The table below gives the band gap, mean nearest-neighbour distance, interlayer binding energy and layer spacing of 12 sheets that contain sulfur, as calculated with LDA in GPAW.

| crystal | form | band gap (eV) | mean nearest-neighbour distance (Å) | binding energy of the two layers (J/m²) | layer spacing (Å) |
|---|---|---|---|---|---|
| In2SeS | parallel, S over Se | 1.3 | 2.55 | 0.0674 | 8.86 |
| Ga2SeS | turned 180°, S over Ga | 1.7 | 2.38 | 0.1404 | 7.77 |
| HfTeS | parallel, Te over S | 0.0 | 2.61 | 0.0998 | 6.85 |
| WTeS | parallel, S over W | 0.3 | 2.50 | 0.2346 | 6.41 |
| WSeS | parallel, S over a hollow | 1.0 | 2.43 | 0.1905 | 6.27 |
| ZrS2 | turned 180°, S over S | 0.8 | 2.53 | 0.1119 | 6.19 |
| WS2 | parallel, S over W | 1.4 | 2.38 | 0.1938 | 6.05 |
| HfSeS | parallel, S over S | 0.4 | 2.55 | 0.2062 | 5.84 |
| SnS2 | parallel, S over Sn | 1.2 | 2.55 | 0.1474 | 5.83 |
| GeSeS | turned 180°, S over S | 0.0 | 2.45 | 0.2030 | 5.77 |
| NbS2 | turned 180°, S over a hollow | 0.0 | 2.44 | 0.3340 | 5.71 |
| TaS2 | parallel, S over a deeper S | 0.0 | 2.44 | 0.3156 | 5.71 |

Of the crystals in the table, NbS2 has the highest interlayer binding energy, at 0.3340 J/m², and In2SeS the lowest, at 0.0674 J/m². The interlayer binding energy generally decreases as the layer spacing increases. Where the layer spacing is larger, the interlayer binding energy is for the most part lower.

Compare WTeS and SnS2: the layer spacing is larger for WTeS (6.41 Å against 5.83 Å), whereas the interlayer binding energy of WTeS is higher (0.2346 J/m² against 0.1474 J/m²). This does not follow the tendency. A similar layer spacing, 5.77 Å for GeSeS and 5.71 Å for NbS2, is accompanied here by a distinct difference in interlayer binding energy, 0.2030 J/m² as compared with 0.3340 J/m².